This table gives 13 crystals of space group R3m that contain arsenic and their minimum direct gap and lattice parameter a. All values come from r2SCAN+rVV10 calculations run in the unnamed code.

```json
[
  {"crystal": "GaInSbAs", "minimum direct gap (eV)": 0.2, "a (Å)": 4.31},
  {"crystal": "ZnInAsTe", "minimum direct gap (eV)": 0.7, "a (Å)": 4.30},
  {"crystal": "In5As3P2", "minimum direct gap (eV)": 0.4, "a (Å)": 4.24},
  {"crystal": "AlGaSbAs", "minimum direct gap (eV)": 0.9, "a (Å)": 4.16},
  {"crystal": "GaInAs2", "minimum direct gap (eV)": 0.2, "a (Å)": 4.15},
  {"crystal": "SnPbAs2", "minimum direct gap (eV)": 0.7, "a (Å)": 4.13},
  {"crystal": "Ga2In3As3P2", "minimum direct gap (eV)": 0.3, "a (Å)": 4.12},
  {"crystal": "Al3GaInAs5", "minimum direct gap (eV)": 1.0, "a (Å)": 4.06},
  {"crystal": "Al4SbAsP2", "minimum direct gap (eV)": 1.2, "a (Å)": 4.02},
  {"crystal": "Ga5As3P2", "minimum direct gap (eV)": 1.4, "a (Å)": 3.93},
  {"crystal": "SiPbAs2", "minimum direct gap (eV)": 0.5, "a (Å)": 3.89},
  {"crystal": "As4Te3S3", "minimum direct gap (eV)": 0.4, "a (Å)": 3.83},
  {"crystal": "Ga3B2As5", "minimum direct gap (eV)": 0.3, "a (Å)": 3.75}
]
```

The smallest lattice parameter a is found for Ga3B2As5, with 3.75 Å. The largest is found for GaInSbAs, with 4.31 Å. No clear link between the minimum direct gap and the lattice parameter a appears in these data. Averaged over the 6 crystals that contain indium, the lattice parameter a is 4.20 Å. Averaged over the others, it is 3.96 Å.

Not every crystal listed here is known to be possible to make. Calculations of this kind cannot decide this, and some of the crystals exist only on paper.